### Shear modulus, mean nearest-neighbour distance and Debye temperature of crystals that contain cadmium from calculation

For 7 crystals that contain cadmium, the shear modulus, mean nearest-neighbour distance and Debye temperature given below were calculated with PET-OMat-S using UPET.

```json
[
  {"crystal": "CdTe", "structure": "P3_121", "shear modulus (GPa)": 15, "mean nearest-neighbour distance (Å)": 2.8953, "elastic Debye temperature (K)": 162.89},
  {"crystal": "Cd4Sb6ICl", "structure": "C2", "shear modulus (GPa)": 11, "mean nearest-neighbour distance (Å)": 2.8080, "elastic Debye temperature (K)": 147.67},
  {"crystal": "Cd3SnS4", "structure": "Cmmm", "shear modulus (GPa)": 29, "mean nearest-neighbour distance (Å)": 2.7630, "elastic Debye temperature (K)": 270.17},
  {"crystal": "Mg4CdSe4S", "structure": "Imm2", "shear modulus (GPa)": 16, "mean nearest-neighbour distance (Å)": 2.5721, "elastic Debye temperature (K)": 239.49},
  {"crystal": "GaCdAsSe", "structure": "R3m", "shear modulus (GPa)": 25, "mean nearest-neighbour distance (Å)": 2.5398, "elastic Debye temperature (K)": 240.85},
  {"crystal": "Zn2Cd9HgS12", "structure": "Cm", "shear modulus (GPa)": 19, "mean nearest-neighbour distance (Å)": 2.4919, "elastic Debye temperature (K)": 227.58},
  {"crystal": "CrAl3Cd2S8", "structure": "R-3m", "shear modulus (GPa)": 30, "mean nearest-neighbour distance (Å)": 2.4486, "elastic Debye temperature (K)": 354.91}
]
```

The mean nearest-neighbour distance and the shear modulus tend to move in opposite directions: a larger mean nearest-neighbour distance usually means a lower shear modulus. Cd3SnS4 and Zn2Cd9HgS12 go against this tendency: Cd3SnS4 has the larger mean nearest-neighbour distance (2.7630 Å against 2.4919 Å), yet its shear modulus, 29 GPa, is higher than that of Zn2Cd9HgS12, 19 GPa. Among these crystals, CrAl3Cd2S8 has the smallest mean nearest-neighbour distance, 2.4486 Å, while that of CdTe is largest, 2.8953 Å.